Point defects in crystals that contain zinc compared by change in volume per atom and distance to the site's neighbours

Below are 10 point defects in crystals that contain zinc with their change in volume per atom and distance to the site's neighbours, each calculated with PBE using Quantum ESPRESSO 7.5.

```
crystal     crystal structure                                            defect  change in volume (%)  mean distance to neighbours (Å)
MnZnS2                   P3m1                                            25% Cu                 -3.68                             2.33
Cu2ZnSnS4                 I-4                        Ga-doped, cell of 32 atoms                 -1.83                             2.33
ZnCu4                   P-6m2                                          12.5% Fe                 -0.05                             2.59
ZnO                 rock salt                         N-doped, cell of 32 atoms                  0.04                             2.12
MgZn2CdO4                 R3m  25% N, +0.75% biaxial strain in the (0001) plane                  0.18                             2.02
Zn6Te2SeS3               P3m1                        As-doped, cell of 36 atoms                  0.29                             2.41
MgZn5O6                 P-3m1                                          6.67% Al                  0.73                             1.97
ZnSnN2                    R3m                        Sb-doped, cell of 28 atoms                  0.79                             2.07
CaZn5                  P6/mmm                                            10% Al                  0.98                             2.63
Zn                        hcp                                          6.25% Cd                  4.67                             2.88
```

Zn with 6.25% Cd has the largest distance to the site's neighbours in the table (2.88 Å), and MgZn5O6 with 6.67% Al has the smallest (1.97 Å). Knowing the change in volume per atom of a crystal in this table says little about its distance to the site's neighbours. Averaged over the 3 crystals that contain oxygen, the distance to the site's neighbours is 2.04 Å. The remaining crystals average 2.46 Å.